## Table of density of states near the Fermi level and maximum atomic spin moment for films that contain cobalt

For 10 films that contain cobalt, we calculated the density of states near the Fermi level and maximum atomic spin moment with HSE06 in the unnamed plane-wave code, and the results are collected below. Before these calculations, all structures had been relaxed using PBEsol.

| crystal | crystal structure | film | DOS within 0.2 eV of the Fermi level (states/eV per atom) | max. spin moment of an atom (μB) |
|---|---|---|---|---|
| Mn2GaCo(110) | F-43m | 8.0 Å | 0.129 | 3.96 |
| AlCo3Cu5(100) | – | 8 Å, Co at the surface | 0.255 | 1.99 |
| ZrTiCo(001) | – | 10 Å, Zr at the surface | 0.517 | 1.64 |
| BaCo2Ge2(100) | I4/mmm | 4.0 Å | 0.305 | 1.68 |
| Al3Co3Cu3Ir(11-20) | – | 8 Å, Co at the surface | 0.295 | 2.14 |
| Sr2CoCu2S2O2(100) | I4/mmm | 3.8 Å | 0.187 | 2.41 |
| Al4Co3Ni2Ru3(100) | P2/m | 12.1 Å | 0.325 | 1.78 |
| MnAlCo2(110) | Heusler | 6.0 Å | 0.234 | 3.84 |
| Al9Co8Ru2Ge(101) | – | 11 Å, Ge at the surface | 0.251 | 1.80 |
| Ti2Co(100) | I4/mmm | 11.8 Å | 0.412 | 1.63 |

The density of states near the Fermi level is highest for ZrTiCo(001) and lowest for Mn2GaCo(110), at 0.517 states/eV per atom and 0.129 states/eV per atom respectively. On the whole, crystals with a larger maximum atomic spin moment have a lower density of states near the Fermi level, though the trend is not strict. Comparing Al3Co3Cu3Ir(11-20) and Al9Co8Ru2Ge(101) shows an exception. The maximum atomic spin moment is larger for Al3Co3Cu3Ir(11-20) (2.14 μB) than for Al9Co8Ru2Ge(101) (1.80 μB). The density of states near the Fermi level, however, is higher for Al3Co3Cu3Ir(11-20) (0.295 states/eV per atom) than for Al9Co8Ru2Ge(101) (0.251 states/eV per atom).